For 8 crystals with the Heusler structure, the formation energy and mean nearest-neighbour distance given here were obtained from rSCAN calculations carried out with GPAW 26.7.0. The column of mean atomic masses is taken from the formulas and does not come from the calculations.

```
crystal,formation energy (eV/atom),mean atomic mass (u),mean nearest-neighbour distance (Å)
TaW2Mo,-0.0726,161.15,2.7632
TaNbW2,-0.0644,160.38,2.7929
TiTaW2,0.0050,149.12,2.7689
NbIrRu2,0.1356,121.82,2.6873
CuRh2Sn,-0.3679,97.02,2.6720
NiRh2Sn,-0.2633,95.81,2.6644
TiNbRu2,-0.5199,85.73,2.6963
NbAlRu2,-0.7311,80.51,2.6639
```

The mean nearest-neighbour distance and the mean atomic mass tend to rise together: where the mean nearest-neighbour distance is larger, the mean atomic mass is mostly higher too. The tendency does not hold for every pair. TiNbRu2 has the larger mean nearest-neighbour distance (2.6963 Å against 2.6720 Å for CuRh2Sn), yet its mean atomic mass of 85.73 u is lower than that of CuRh2Sn, at 97.02 u. At one end of the range stands TaNbW2, whose mean nearest-neighbour distance of 2.7929 Å is the largest in the table, and at the other end NbAlRu2, with 2.6639 Å.